**Table of volume per atom and density: crystals that contain phosphorus**

For 13 crystals that contain phosphorus we calculated the volume per atom and density with PBE in VASP. The values are set out in the following table. Mean atomic masses are taken from the formulae rather than from the calculations.

| crystal | structure | volume per atom (Å³) | mean atomic mass (u) | density (g/cm³) |
|---|---|---|---|---|
| Si7P | P-3m1 | 21.34 | 28 | 2.21 |
| LiPS3 | P-6c2 | 17.96 | 27 | 2.48 |
| Si2P | Pa-3 | 16.73 | 29 | 2.88 |
| Be2SbP3 | Cmmm | 16.33 | 39 | 3.94 |
| SnP2 | fluorite | 22.46 | 60 | 4.45 |
| As3P | R3 | 23.32 | 64 | 4.55 |
| InP | wurtzite | 26.44 | 73 | 4.58 |
| Ge3P4 | Immm | 17.22 | 49 | 4.71 |
| Zr2P3 | P-3m1 | 19.35 | 55 | 4.73 |
| InP | P6_3/mmc | 25.51 | 73 | 4.75 |
| LaP | rock salt | 27.71 | 85 | 5.09 |
| ZnInP | P1 | 22.96 | 70 | 5.09 |
| CuP | CsCl type | 13.75 | 47 | 5.71 |

LaP shows the largest volume per atom in the table, at 27.71 Å³, whilst CuP shows the smallest, at 13.75 Å³. A higher mean atomic mass tends to go with a larger volume per atom, although not in every case. This does not hold for every pair. CuP has the higher mean atomic mass (47 u against 27 u for LiPS3), yet its volume per atom is smaller: 13.75 Å³ against 17.96 Å³. Averaged over the 3 crystals that contain indium, the volume per atom is 24.97 Å³. For the others the mean is 19.62 Å³.